### Density, formation energy and mean nearest-neighbour distance of crystals of space group C2/m that contain ruthenium

The following 9 crystals of space group C2/m that contain ruthenium were calculated with PET-OMat-S in UPET, and the table reports their density, formation energy and mean nearest-neighbour distance.

```
crystal	density (g/cm³)	formation energy (eV/atom)	mean nearest-neighbour distance (Å)
NiRuSi4	5.384	-0.38	2.353
Al8PtRh2Ru	5.772	-0.65	2.529
Ru3OsP8	6.934	-0.60	2.291
ZrRuN2	8.532	-0.79	2.165
Co5Ru	9.573	0.11	2.487
RhRu5	12.155	0.09	2.666
Rh2Ru5	12.164	0.07	2.674
CoIr2Ru3	15.253	0.06	2.629
Ir5Ru	20.452	-0.02	2.716
```

Of all entries, Ir5Ru shows the largest mean nearest-neighbour distance (2.716 Å). At the other end stands ZrRuN2, with 2.165 Å. A larger mean nearest-neighbour distance usually goes with a higher density in this table. One departure concerns NiRuSi4 and ZrRuN2. The mean nearest-neighbour distance is 2.353 Å for NiRuSi4 and 2.165 Å for ZrRuN2, while the density is 5.384 g/cm³ and 8.532 g/cm³ respectively, so the density of NiRuSi4 is lower despite the larger mean nearest-neighbour distance.